Outward shift of the neighbours, defect formation energy and maximum shift of a host atom for point defects in crystals that contain gold

Using MACE-MPA-0 as implemented in MACE, the outward shift of the neighbours, defect formation energy and maximum shift of a host atom were calculated for 17 point defects in crystals that contain gold. The results are shown below.

```
crystal     crystal structure                                                               defect  mean outward shift of neighbours (Å)  defect formation energy (eV)  max. shift of a host atom (Å)
InNi2AuBi                P3m1     Ni vacancy (next to 3 Au, 2 Bi, 3 In and 3 Ni), cell of 29 atoms                                 -0.03                        -0.205                           0.18
Li3Au                   Fm-3m                 Li vacancy (next to 4 Au and 4 Li), cell of 31 atoms                                 -0.36                        -0.081                           0.78
Cd8Au5                  I-43m                   Cd-on-Au antisite (13-fold site), cell of 26 atoms                                  0.04                         0.504                           0.16
Mg4Ag3Au                Im-3m                                  Mg-on-Ag antisite, cell of 64 atoms                                  0.09                         0.527                           0.17
Au4PbBi                 F-43m                                         Pb vacancy, cell of 23 atoms                                 -0.06                         0.712                           0.18
BeAuSb                 Cmc2_1                                  Be-on-Au antisite, cell of 24 atoms                                 -0.10                         0.941                           0.17
AuSb2                    Pa-3                                  Sb-on-Au antisite, cell of 24 atoms                                  0.18                         1.009                           0.19
CuAu5Sn6                P-3m1                           Sn vacancy (site 1 of 3), cell of 35 atoms                                 -0.01                         1.046                           0.08
LaMgAlAu                F-43m                                  La-on-Al antisite, cell of 32 atoms                                  0.14                         1.058                           0.20
AuO                      C2/c                           Au vacancy (next to 4 O), cell of 31 atoms                                  0.18                         1.209                           0.33
Li4Au2SiSn                R3m                          Au vacancy (11-fold site), cell of 31 atoms                                 -0.06                         1.491                           0.20
Ca2AuAs                  Immm  As vacancy, −3% biaxial strain in the (110) plane, cell of 31 atoms                                 -0.04                         2.194                           0.15
HfAu2                  I4/mmm                                  Au-on-Hf antisite, cell of 27 atoms                                  0.03                         2.431                           0.06
SrAuSi3                  I4mm                                         Sr vacancy, cell of 24 atoms                                 -0.02                         2.764                           0.06
Rb3AuO2                  R-3c                                          O vacancy, cell of 23 atoms                                 -1.36                         3.296                           1.36
ThAu2                  P6/mmm                                  Au-on-Th antisite, cell of 36 atoms                                 -0.03                         3.577                           0.14
Ca2AuN                 P2_1/m                           Ca vacancy (4-fold site), cell of 31 atoms                                  0.23                         3.969                           0.25
```

If we sort the crystals by defect formation energy, the outward shift of the neighbours goes up and down without a clear pattern. The defect formation energy ranges from -0.205 eV for the Ni vacancy in InNi2AuBi up to 3.969 eV for the Ca vacancy in Ca2AuN. All defects here are neutral. Their energies refer to atoms exchanged with the pure elements.